We calculated the band gap, effective electron mass and shear modulus of 9 crystals of space group Pmm2 with PBEsol in VASP. The results are collected in the table. The mean atomic mass is not a calculated result but follows directly from the formula.

```
crystal      band gap (eV)  mean atomic mass (u)  electron mass (mₑ)  shear modulus (GPa)
B3AsP2                 1.0                    28               0.301                  150
NaZn2TlF6              3.7                    47               0.623                   27
MgZn5Se6               1.4                    69               0.107                   26
BaHf2SnO6              3.2                    71               0.881                   74
Zn3HgSe2S2             0.6                    77               0.082                   25
Cd4TeS3                0.4                    84               0.080                   16
Cd4TeSeS2              0.4                    90               0.066                   16
Al2In2Sb3As            0.3                    90               0.037                   26
Al3GaBiSb3             0.4                    91               0.113                   28
```

The effective electron mass and the shear modulus tend to rise together: a larger effective electron mass usually comes with a higher shear modulus. Cd4TeS3 and Al2In2Sb3As run against this tendency. The effective electron mass is 0.080 mₑ for Cd4TeS3 and 0.037 mₑ for Al2In2Sb3As, but the shear modulus of Cd4TeS3, 16 GPa, is lower than that of Al2In2Sb3As, 26 GPa.